## Mean nearest-neighbour distance, density of states near the Fermi level and surface energy of films with (001) faces

The following table contains calculated mean nearest-neighbour distance, density of states near the Fermi level and surface energy for 9 films with (001) faces. The calculations used PBE as implemented in VASP 6.6.1.

```
crystal     crystal structure    film  mean nearest-neighbour distance (Å)  DOS within 0.2 eV of the Fermi level (states/eV per atom)  surface energy (J/m²)
YSb(001)            rock salt   9.3 Å                                3.049                                                       0.12                   0.54
ScSb(001)           rock salt  17.6 Å                                2.914                                                       0.18                   0.53
CuAu4(001)               C2/m  17.5 Å                                2.707                                                       0.29                   0.72
Ir(001)                   fcc  11.6 Å                                2.691                                                       1.00                   2.79
NiCu4(001)               C2/m   5.4 Å                                2.472                                                       0.54                   1.53
TiSi2(001)               Cmcm   7.2 Å                                2.466                                                       0.46                   1.62
IrSi(001)                Pnma   6.3 Å                                2.384                                                       0.39                   2.07
CuS2(001)                Pa-3   5.8 Å                                2.167                                                       0.84                   0.19
NiS2(001)                Pnma   5.5 Å                                2.164                                                       0.64                   0.25
```

The highest and lowest values of the density of states near the Fermi level are those of Ir(001) (1.00 states/eV per atom) and YSb(001) (0.12 states/eV per atom). Where the density of states near the Fermi level is higher, the mean nearest-neighbour distance is mostly smaller. Contrary to this tendency, the mean nearest-neighbour distance of Ir(001) (2.691 Å) is larger than that of IrSi(001) (2.384 Å), even though the density of states near the Fermi level of Ir(001) (1.00 states/eV per atom) is higher than that of IrSi(001) (0.39 states/eV per atom).